Calculations with SevenNet-l3i5, carried out in SevenNet, provide the elastic constant C12, formation energy and elastic constant C44 of the 11 crystals of space group P-6m2 listed below.

```
crystal     C12 (GPa)  formation energy (eV/atom)  C44 (GPa)
MgTiInC         60.77                      -0.240       12.9
HfVN2          181.68                      -1.314      102.2
MgZrInC         46.81                      -0.285       13.9
Zr3Ta2C5       177.31                      -0.181        6.0
FeNiPt2        313.00                      -0.016       63.9
InNi4Si        204.34                      -0.225       17.4
Al2Co3Rh3      167.67                      -0.324       43.9
MgHfInC         56.73                      -0.314       16.8
Pd2IrRuGe2     247.50                      -0.188        4.5
Ti6GaAs        139.51                      -0.469       34.4
Fe2SbP         146.57                      -0.112       84.8
```

The formation energy and the elastic constant C44 of these crystals do not appear to be related in any clear way. Substituting one element by its heavier group neighbours increases the elastic constant C44 step by step (MgTiInC 12.9 GPa, MgZrInC 13.9 GPa, MgHfInC 16.8 GPa). A mean elastic constant C44 of 12.4 GPa is obtained for the 4 crystals that contain carbon, against 50.2 GPa for all others. The elastic constant C44 ranges from 4.5 GPa for Pd2IrRuGe2 to 102.2 GPa for HfVN2.